For 10 point defects in crystals that contain arsenic, I give the distance to the site's neighbours and change in volume per atom below. These are calculated values, obtained with PET-OMat-S+D3(BJ) as implemented in UPET.

| crystal | crystal structure | defect | mean distance to neighbours (Å) | change in volume (%) |
|---|---|---|---|---|
| In6SbAs2P3 | P3m1 | Te-doped, cell of 36 atoms | 2.89 | 1.73 |
| In2SbAs | P-4m2 | 25% Sn | 2.71 | 2.45 |
| Al3GaSb3As | R3m | 16.7% Sn | 2.63 | 0.28 |
| Cd2Si2As3P | C2 | Se-doped, cell of 32 atoms | 2.59 | 1.32 |
| Al4SbAs3 | Cm | Ga-doped, +1.2% biaxial strain in the (10-10) plane, cell of 32 atoms | 2.55 | 0.04 |
| GaInAs2 | P-4m2 | 6.25% Ge | 2.51 | 0.06 |
| Al5GaAs3P3 | P3m1 | S-doped, cell of 36 atoms | 2.45 | −0.19 |
| Al6SbAsP4 | Cm | S-doped, cell of 36 atoms | 2.44 | −0.22 |
| Al3As2P | I-4m2 | Zn-doped, cell of 30 atoms | 2.41 | 0.03 |
| Ga6AsP5 | P3m1 | 6.67% Si | 2.36 | 0.61 |

The largest distance to the site's neighbours in the table belongs to Te-doped In6SbAs2P3, at 2.89 Å, and the smallest to Ga6AsP5 with 6.67% Si, at 2.36 Å. Where the distance to the site's neighbours is larger, the change in volume per atom is usually larger too. I note an exception in Ga-doped Al4SbAs3 and Ga6AsP5 with 6.67% Si. The distance to the site's neighbours is 2.55 Å for Ga-doped Al4SbAs3 and 2.36 Å for Ga6AsP5 with 6.67% Si, and the change in volume per atom is 0.04 % and 0.61 %, so the change in volume per atom of Ga-doped Al4SbAs3 is smaller. Mean distance to the site's neighbours: 2.70 Å for the 3 crystals that contain indium, 2.49 Å for all others.